Crystals that contain lanthanum: net spin moment per atom, density and mean nearest-neighbour distance

We use VASP 6.6.1 with PBEsol to calculate the net spin moment per atom, density and mean nearest-neighbour distance of 12 crystals that contain lanthanum. The table shows the results.

```
crystal                    net moment per atom (μB)  density (g/cm³)  mean nearest-neighbour distance (Å)
LaNd3Zr4O14 (R-3m)                             0.41            6.413                               2.1443
La4Mn3NiSi4 (Pmm2)                             0.25            6.339                               2.5743
La4Mn3RuSi4 (Pmm2)                             0.45            6.468                               2.6031
LaEuNi2O6 (P4/mmm)                             0.60            7.893                               2.0301
LaCeCu2Sn2 (P-6m2)                             0.12            7.713                               2.8079
LaTiAl2O6 (Imm2)                               0.10            5.533                               1.9425
LaMn2Ni3 (P6/mmm)                              1.24            8.020                               2.5302
KLaRu2O6 (Imm2)                                0.32            6.653                               2.0654
LaMnCu2 (P4/mmm)                               0.98            7.831                               2.6860
LaFeO3 (cubic perovskite)                      0.54            7.303                               2.0615
CaLaCo2O6 (Fm-3m)                              0.39            6.223                               2.0262
LaCo3Ni2 (Cmmm)                                0.78            8.724                               2.4660
```

As a rule, the table shows a higher density for crystals whose net spin moment per atom is larger. Compared with LaCeCu2Sn2, LaNd3Zr4O14 goes against the trend. It has a larger net spin moment per atom, 0.41 μB instead of 0.12 μB, and still its density of 6.413 g/cm³ is lower than the 7.713 g/cm³ of LaCeCu2Sn2.